The following table holds calculated values. It gives the density and band gap for 7 crystals that contain chlorine. The calculations used PBE in Quantum ESPRESSO.

```
crystal	structure	density (g/cm³)	band gap (eV)
SrCaBr3Cl	R3m	3.558	4.30
GeSnPb2Cl8	P2/m	4.440	2.62
In2PCl	R-3m	4.790	0.00
Rb2BrCl	P4mm	3.451	4.04
InCl	CsCl type	4.382	1.26
Y4BrCl3O4	I4mm	4.043	4.89
Ni2PCl	P-4m2	4.779	0.00
```

Crystals with a larger band gap mostly have a lower density. Y4BrCl3O4 and Rb2BrCl go against this tendency. The band gap of Y4BrCl3O4 is larger, at 4.89 eV against 4.04 eV. Yet its density is higher, at 4.043 g/cm³ against 3.451 g/cm³. PBE usually gives band gaps that are smaller than those measured. Whether each of these crystals can be made is not shown by these calculations. Some have so far existed only on paper.